Included here are 8 films with (001) faces, each with its band gap, electron affinity, ionisation energy and surface energy. The calculations were carried out in SIESTA at the AM05 level.

| crystal | crystal structure | film | band gap (eV) | electron affinity (eV) | ionisation energy (eV) | surface energy (J/m²) |
|---|---|---|---|---|---|---|
| ZrHfO4(001) | P2_1 | 10.5 Å | 2.78 | 0.72 | 3.504 | 2.57 |
| NaBr(001) | rock salt | 11.9 Å | 4.47 | 1.72 | 6.192 | 0.12 |
| PbF2(001) | Pnma | 7.8 Å | 4.40 | 2.00 | 6.400 | 0.24 |
| MgS(001) | rock salt | 7.8 Å | 2.65 | 2.72 | 5.372 | 0.52 |
| AgAsO2(001) | C2 | 18.9 Å | 2.29 | 2.75 | 5.041 | 0.32 |
| RbReO4(001) | I4_1/a | 16.2 Å | 4.19 | 3.13 | 7.317 | 0.12 |
| YNbO4(001) | P2/c | 10.5 Å | 3.38 | 3.55 | 6.929 | 0.99 |
| Ta2ZnO6(001) | P4_2/mnm | 4.6 Å | 0.71 | 7.16 | 7.873 | 2.68 |

Crystals with a larger band gap generally have a lower surface energy, although the pattern is not without exceptions. One counter-example is ZrHfO4(001), whose band gap of 2.78 eV is larger than the 2.29 eV of AgAsO2(001). Even so, its surface energy is higher, at 2.57 J/m² compared with 0.32 J/m². Averaged over the 5 entries that contain oxygen, the surface energy is 1.34 J/m², compared with 0.29 J/m² for the rest.